Calculated shear modulus, elastic constant C12, minimum optical phonon frequency and elastic constant C11 for crystals that contain potassium

Below are 11 crystals that contain potassium. For each one, the table shows the shear modulus, elastic constant C12, minimum optical phonon frequency and elastic constant C11 that come out of our PET-MAD-S 1.6 calculations in UPET.

```
crystal    structure  shear modulus (GPa)  C12 (GPa)  min. optical phonon at Γ (cm⁻¹)  C11 (GPa)
KNaGeF6        F-43m                21.49      18.28                            46.00         81
KMg2GaS4       I-42m                16.59      41.97                            97.53         99
KGaF4          I-4m2                15.23      20.03                           -36.02         56
K2IBr         P4/mmm                13.33       1.21                            41.04         49
K2PtF4        P4/mmm                12.61      16.89                           105.48         46
KTlCl2         P-3m1                 9.69      13.38                            43.59         28
Cs3K2Cl5      P4/mmm                 8.59       6.95                            13.28         44
CsKICl           R3m                 6.82       7.52                            55.78         21
K6TaNbSe8         R3                 6.74      15.13                            21.66         25
K3Li3AsP         R3m                 6.12      10.79                            60.22         33
K3SI              R3                 6.03       8.91                            42.22         20
```

If we scan the shear modulus column, KNaGeF6 comes out on top and K3SI ends up at the bottom. Shear modulus and elastic constant C11 tend to move together here: a higher shear modulus usually comes with a higher elastic constant C11. Not every pair follows it. CsKICl has a shear modulus of 6.82 GPa and K3Li3AsP one of 6.12 GPa, but the elastic constant C11 of CsKICl is 21 GPa, which is lower than the 33 GPa of K3Li3AsP. Averaging the shear modulus over the 3 crystals that contain fluorine gives 16.44 GPa. Over the remaining crystals it gives 9.24 GPa.

The table lists the phonon frequencies, and a minus sign marks an imaginary one. Any imaginary frequency tells us this form of the structure is unstable.